**Calculated minimum direct gaps for crystals that contain nitrogen**

The table below lists the minimum direct gaps of 14 crystals that contain nitrogen, calculated with PBE in GPAW. The mean atomic mass follows from the formula alone and is not computed.

| crystal | structure | minimum direct gap (eV) | mean atomic mass (u) |
|---|---|---|---|
| Zr5SnN8 | R-3m | 1.372 | 49.06 |
| YAl2In3N6 | Cm | 0.944 | 47.61 |
| ZrHfSi2N4O2 | P1 | 2.942 | 41.39 |
| HfSi3GeSnN8 | Pm | 2.009 | 40.44 |
| Sc2Al3In3N8 | Cmm2 | 1.551 | 39.21 |
| Y3Sc2AlN6 | P3m1 | 0.991 | 38.97 |
| ScAl2InN4 | P3m1 | 1.616 | 33.72 |
| Si5PbN8 | Pm | 1.661 | 32.83 |
| YSc3Al2N6 | Cm | 0.703 | 30.15 |
| Y2Al3BN6 | P3m1 | 2.135 | 29.47 |
| ZnAl6SnN8 | Pm | 2.244 | 28.63 |
| ZrSi4GeN8 | R3m | 1.324 | 27.73 |
| B5P3N2 | Imm2 | 0.737 | 17.50 |
| B6PN5 | Cm | 2.084 | 13.82 |

Reading down the minimum direct gap column, the largest value is that of ZrHfSi2N4O2, 2.942 eV, and the smallest value is that of YSc3Al2N6, 0.703 eV. No clear trend connects the mean atomic mass with the minimum direct gap for these crystals. Of the crystals in the table, 4 contain yttrium. Their mean minimum direct gap is 1.193 eV, against 1.754 eV for the others.